Density, elastic constant C33 and elastic constant C12 for a set of crystals of three elements

The table below lists the density, elastic constant C33 and elastic constant C12 of 12 crystals of three elements, calculated with PET-OMAD-S in UPET.

```
crystal	density (g/cm³)	C33 (GPa)	C12 (GPa)
HfMoSi (P3m1)	9.64	212.08	89
TaNbRu6 (P4/mmm)	12.80	384.57	226
Ta2Nb3C5 (R-3m)	10.58	419.76	175
WPbO4 (I4_1/a)	8.48	88.78	69
Cu2AgSn (P-6m2)	8.50	143.54	107
MgCdTe2 (P3m1)	4.81	61.71	32
TiNb2N3 (P-6m2)	7.42	663.29	153
LiAl2Cd2 (P4/nmm)	4.53	111.46	65
Hf2BC (R-3m)	12.14	316.26	120
MgHgS2 (P6_3mc)	5.03	88.28	52
SrAl2Ag2 (I4/mmm)	5.49	84.16	21
HfTiGe2 (R-3m)	8.58	151.66	66
```

- At the top of the range in density sits TaNbRu6 with 12.80 g/cm³, and at the bottom LiAl2Cd2 with 4.53 g/cm³.
- The density and the elastic constant C12 broadly follow each other in this table: where one is higher, the other is mostly higher.
- An example that does not fit is HfMoSi, whose density (9.64 g/cm³) is higher than that of TiNb2N3 (7.42 g/cm³), although its elastic constant C12 (89 GPa) is lower than that of TiNb2N3 (153 GPa).
- Averaged over the 3 crystals that contain niobium, the density is 10.27 g/cm³. For the rest it is 7.47 g/cm³.